Table of elastic constant C11, maximum zone-centre phonon frequency without LO shift and elastic constant C12 for crystals of three elements

Using SevenNet, the elastic constant C11, maximum zone-centre phonon frequency without LO shift and elastic constant C12 of the 13 crystals of three elements collected in this table were computed with SevenNet-0.

```
crystal,C11 (GPa),"max. phonon at Γ, no LO shift (cm⁻¹)",C12 (GPa)
B2PN (P3m1),365,947.6,270.4
Cr3GaP (Pm-3m),332,663.7,57.9
ZrHf2N2 (R3m),288,557.4,151.7
Y3AlO6 (R3),269,616.1,134.1
Co3Ag5Ru2 (P-6m2),244,309.2,156.2
Ca3Ru2O7 (I4/mmm),189,639.5,122.3
Cd3BN3 (P4/mmm),172,1798.2,67.9
Ce2AsO2 (I4/mmm),160,417.7,67.4
Ca2SO (P4/mmm),130,325.1,44.7
Ta3Pd8Si (P-6m2),102,220.9,339.7
Al4Sb3As (P-43m),73,315.0,42.3
InCuSe2 (P6_3/mmc),39,324.4,25.2
CuSbS2 (R-3m),21,249.2,131.8
```

In most cases, a higher maximum zone-centre phonon frequency without LO shift goes together with a higher elastic constant C11. One deviation concerns Cd3BN3 and ZrHf2N2, where the maximum zone-centre phonon frequency without LO shift is higher for Cd3BN3 (1798.2 cm⁻¹, compared with 557.4 cm⁻¹ for ZrHf2N2) but the elastic constant C11 of Cd3BN3 (172 GPa) is lower than that of ZrHf2N2 (288 GPa). The 3 crystals that contain nitrogen have a mean maximum zone-centre phonon frequency without LO shift of 1101.1 cm⁻¹, compared with 408.1 cm⁻¹ for the rest. Across the table, the maximum zone-centre phonon frequency without LO shift ranges from 220.9 cm⁻¹ for Ta3Pd8Si to 1798.2 cm⁻¹ for Cd3BN3. For Co3Ag5Ru2 and Al4Sb3As, the maximum zone-centre phonon frequency without LO shift is nearly identical (309.2 cm⁻¹ and 315.0 cm⁻¹), whereas the elastic constant C11 differs markedly (244 GPa and 73 GPa).